# Crystals of space group P4/mmm and their linear thermal expansion coefficient at 300 K, volume per atom, Poisson's ratio and density

Here are 6 crystals of space group P4/mmm. The columns show linear thermal expansion coefficient at 300 K, volume per atom, Poisson's ratio and density. These are calculated values. The method is LDA, and the program is Quantum ESPRESSO.

```
crystal,linear thermal expansion at 300 K (×10⁻⁶/K),volume per atom (Å³),Poisson's ratio,density (g/cm³)
NaAgCl2,26.53,19.63,0.37,4.27
MgCdO2,14.83,11.20,0.30,6.25
Ba2TeSe,14.09,37.57,0.27,5.32
Ca2SeS,13.40,22.93,0.23,3.46
SrCaO2,12.96,14.78,0.24,4.49
SrCaS2,12.85,23.75,0.23,3.35
```

The mean Poisson's ratio is 0.23 for the 3 crystals that contain calcium. It is 0.31 for the remaining ones. The Poisson's ratio tends to follow the linear thermal expansion coefficient at 300 K. Crystals whose linear thermal expansion coefficient at 300 K is larger mostly have a Poisson's ratio that is higher. An exception is Ca2SeS compared with SrCaO2. Its linear thermal expansion coefficient at 300 K is larger: 13.40 ×10⁻⁶/K versus 12.96 ×10⁻⁶/K. Its Poisson's ratio is lower: 0.23 versus 0.24.